We computed bulk moduli with r2SCAN in the unnamed code for 13 crystals of space group Fm-3m, and the table gives the results. The formula alone gives the mean atomic mass, so that column does not depend on the calculations.

\begin{tabular}{lrr}
\hline
crystal & mean atomic mass (u) & bulk modulus (GPa) \\
\hline
Rb2TiCl6 & 47.94 & 15 \\
Gd & 157.25 & 35 \\
Mg & 24.30 & 39 \\
K3GaF6 & 30.10 & 44 \\
LaBi & 173.94 & 51 \\
Cd & 112.41 & 53 \\
InSb & 118.29 & 55 \\
Zn & 65.38 & 88 \\
Hf & 178.49 & 103 \\
Ti & 47.87 & 112 \\
AlN & 20.49 & 276 \\
Ru & 101.07 & 333 \\
Re & 186.21 & 389 \\
\hline
\end{tabular}

Knowing the mean atomic mass of a crystal here tells you little about its bulk modulus. Looking at the bulk modulus, Re sits at the top with 389 GPa, while Rb2TiCl6 is at the bottom with 15 GPa.